### Numerical experiment: formation energy and band gap of crystals of space group P6_3mc

In this experiment 7 crystals of space group P6_3mc were calculated with PBE+D3(BJ) in CP2K, and their formation energy and band gap are set out below. The mean atomic mass is fixed by the composition and is not an outcome of the calculations.

```
crystal   mean atomic mass (u)  formation energy (eV/atom)  band gap (eV)
AlGa2Sb3                    89                     -0.1028            0.2
AlGa2N3                     35                     -0.9014            2.4
GaS                         51                     -0.7651            1.5
ZnS                         49                     -0.9113            2.1
BiTeCl                     124                     -0.6358            1.1
SnO2                        50                     -1.3667            1.4
SnTe2                      125                     -0.1342            0.0
```

On the whole, the band gap is smaller where the mean atomic mass is higher. An exception is GaS: its mean atomic mass is higher than that of SnO2 (51 u against 50 u), yet its band gap is larger (1.5 eV against 1.4 eV). The largest band gap belongs to AlGa2N3 (2.4 eV) and the smallest to SnTe2 (0.0 eV).